# Properties of crystals of space group Cm: volume per atom and density

Calculations with bond-order in LAMMPS 22 Jul 2025 supplied the volume per atom and density shown below for 8 crystals of space group Cm. The column of mean atomic mass is fixed by the formula of each crystal and is not a computed result.

| crystal | volume per atom (Å³) | mean atomic mass (u) | density (g/cm³) |
|---|---|---|---|
| ZnCd2Te3 | 31.7 | 112.17 | 5.88 |
| ZnCdTe2 | 30.6 | 108.25 | 5.88 |
| ZnCd3Te4 | 32.3 | 114.13 | 5.87 |
| Cd3Te2Se | 31.7 | 111.90 | 5.86 |
| Cd4Te3Se | 32.3 | 113.93 | 5.85 |
| Cd2TeSe | 30.6 | 107.85 | 5.85 |
| Cd4TeSe3 | 29.0 | 101.77 | 5.82 |
| Cd6TeSe5 | 28.5 | 99.74 | 5.80 |

On the whole, the mean atomic mass is higher where the volume per atom is larger.